Calculated band gap, mean nearest-neighbour distance and electron affinity of films that contain sulfur

Calculated values of the band gap, mean nearest-neighbour distance and electron affinity are reported for 11 films that contain sulfur. VASP was used throughout, with PBEsol as the method.

```
crystal	crystal structure	film	band gap (eV)	mean nearest-neighbour distance (Å)	electron affinity (eV)
Mg2SeS(010)	Pmmn	5.3 Å	2.42	2.5703	2.899
RbAuS(100)	Cmcm	6.6 Å	1.99	2.6243	2.437
Mg5TeS4(11-20)	R-3m	3.8 Å	1.81	2.4180	3.367
Mg3HgTe3S(11-20)	P3m1	8.9 Å	1.70	2.6177	3.792
YCuSO(11-20)	R3m	9.5 Å	1.62	2.1481	2.543
Pb2SeS(100)	P4/nmm	4.2 Å	1.60	2.7566	3.242
KSbS2(001)	C2/c	11.7 Å	1.22	2.6024	3.501
Ca2ZrSnS6(010)	P2_1/c	3.5 Å	0.97	2.4706	4.431
Sn2SeS(100)	Pmn2_1	8.2 Å	0.96	2.6236	4.155
Hg5Se4S(11-20)	R3m	6.5 Å	0.70	2.5757	4.621
B2CS(11-20)	R3m	7.2 Å	0.49	1.6370	4.275
```

The electron affinity does not vary in any systematic way with the mean nearest-neighbour distance for these crystals. The smallest mean nearest-neighbour distance is obtained for B2CS(11-20), with 1.6370 Å, and the largest for Pb2SeS(100), with 2.7566 Å.